For 13 point defects in crystals that contain phosphorus, we calculated outward shift of the neighbours, maximum shift of a host atom and maximum gap near the Fermi level with PBE in VASP. The results are in the table.

```
crystal     crystal structure                                                                       defect  mean outward shift of neighbours (Å)  max. shift of a host atom (Å)  max. gap near the Fermi level (eV)
Al2AsP                    R3m                                   Al vacancy (next to 4 P), cell of 31 atoms                                 0.312                           0.90                               1.059
AsPTe3                      –                                    Te-on-P antisite, sheet, cell of 30 atoms                                 0.227                           0.30                               0.384
Li3PO4                 Pmn2_1                                   Li vacancy (site 1 of 2), cell of 31 atoms                                 0.171                           0.20                               5.914
Al4AsP3                 P-43m                                          As-on-Al antisite, cell of 32 atoms                                 0.137                           0.16                               0.575
Ga4AsP3                 P-4m2                             Ga-on-P antisite (site 2 of 2), cell of 32 atoms                                 0.088                           0.09                               0.522
AlP                      Imm2  P-on-Al antisite, +0.8% biaxial strain in the (110) plane, cell of 32 atoms                                 0.045                           0.08                               0.819
K2NaGaP2                 Ibam                                           Ga-on-P antisite, cell of 24 atoms                                −0.005                           0.16                               0.597
Ga2AsP                    R3m                                          Ga-on-As antisite, cell of 28 atoms                                −0.012                           0.08                               0.297
Ga3InP4                   R3m                                   Ga vacancy (site 3 of 3), cell of 31 atoms                                −0.056                           0.09                               0.758
AlInAsP                   R3m                                           P-on-In antisite, cell of 28 atoms                                −0.061                           0.20                               0.432
Al2GaIn2P5                 Cm                          P vacancy (next to 2 Al and 2 Ga), cell of 29 atoms                                −0.113                           0.40                               0.561
AlGaIn2P4                 R3m                          P vacancy (next to 1 Ga and 3 In), cell of 31 atoms                                −0.142                           0.26                               0.340
Al2PN                      Cm      P vacancy, −2.25% biaxial strain in the (10-10) plane, cell of 31 atoms                                −0.233                           0.39                               0.221
```

There is no clear trend between maximum gap near the Fermi level and maximum shift of a host atom among these crystals.